Results for crystals of space group Imma: minimum direct gaps

The table gives minimum direct gaps of 8 crystals of space group Imma. These are calculated values, obtained with HSE06@PBE in GPAW 26.7.0. Structures were not relaxed in these runs. They had been relaxed earlier with PBEsol. Unlike the other columns, mean atomic mass is not a calculated value. It is set by the formula.

```
crystal    minimum direct gap (eV)  mean atomic mass (u)
Mg2ZrO4                       5.91                    29
MgZnGeO4                      3.86                    32
AlInO3                        3.56                    38
SrZrO3                        5.66                    45
Ge2SnN4                       1.86                    46
SnO2                          3.52                    50
SrSnO3                        3.48                    51
BaZrPb2O7                     1.68                    69
```

Crystals with a larger minimum direct gap mostly have a lower mean atomic mass. Compare SrZrO3 and MgZnGeO4. Minimum direct gap: 5.66 eV and 3.86 eV. Mean atomic mass: 45 u and 32 u. So SrZrO3 has the larger minimum direct gap but the higher mean atomic mass. The minimum direct gap ranges from 1.68 eV for BaZrPb2O7 to 5.91 eV for Mg2ZrO4.